Listed below are 6 point defects in crystals that contain fluorine together with their maximum gap near the Fermi level and maximum atomic spin moment, each obtained from an SCAN calculation in VASP. The geometries used here are not relaxed with the same method as the properties. They come from an earlier relaxation with PBE.

```
crystal	crystal structure	defect	max. gap near the Fermi level (eV)	max. spin moment of an atom (μB)
Na2LiF3	P-3m1	Na vacancy, cell of 23 atoms	7.46	0.12
Rb2SnF6	P-3	Rb vacancy, cell of 26 atoms	6.07	0.08
CaAlF5	C2/c	Pb-doped, cell of 28 atoms	4.64	0.32
Cs2NaYF6	Fm-3m	16.7% S	4.06	0.55
CaClF	P6_3/mmc	H interstitial, cell of 25 atoms	2.73	0.35
LiMnF3	P6_322	F interstitial, cell of 31 atoms	1.93	4.63
```

The maximum atomic spin moment ranges from 0.08 μB for the Rb vacancy in Rb2SnF6 up to 4.63 μB for the F interstitial in LiMnF3. As a rule, though not without exceptions, the crystals with a larger maximum atomic spin moment are those with a smaller maximum gap near the Fermi level. One departure from the trend involves the Na vacancy in Na2LiF3 and the Rb vacancy in Rb2SnF6. The maximum atomic spin moment is 0.12 μB for the Na vacancy in Na2LiF3 and 0.08 μB for the Rb vacancy in Rb2SnF6, whereas the maximum gap near the Fermi level is 7.46 eV and 6.07 eV respectively, so the maximum gap near the Fermi level of the Na vacancy in Na2LiF3 is larger despite its larger maximum atomic spin moment.